Table of density of states near the Fermi level, mean nearest-neighbour distance and work function for films with (101) faces that contain palladium

This table reports calculated density of states near the Fermi level, mean nearest-neighbour distance and work function for 7 films with (101) faces that contain palladium. The calculations were made with PBEsol in the unnamed code.

```
crystal	crystal structure	film	DOS within 0.2 eV of the Fermi level (states/eV per atom)	mean nearest-neighbour distance (Å)	work function (eV)
Ti2Pd(101)	–	12 Å, Ti at the surface	0.99	2.656	3.359
HfTi3Pd2(101)	–	12 Å, Hf at the surface	0.89	2.699	3.338
La2CdPd2(101)	P4/mbm	7.0 Å	0.88	2.822	3.025
PdPt(101)	P4/mmm	13.5 Å	1.93	2.733	5.596
NiPdSn4(101)	P4/mmm	11.0 Å	0.50	2.674	4.269
Ti3Pd2Bi(101)	–	12 Å, Bi at the surface	0.79	2.705	4.357
MgTi3Pd2(101)	–	12 Å, Mg at the surface	0.88	2.676	3.338
```

The density of states near the Fermi level ranges from 0.50 states/eV per atom for NiPdSn4(101) to 1.93 states/eV per atom for PdPt(101). Sorting the crystals by density of states near the Fermi level does not bring their mean nearest-neighbour distances into any recognizable pattern.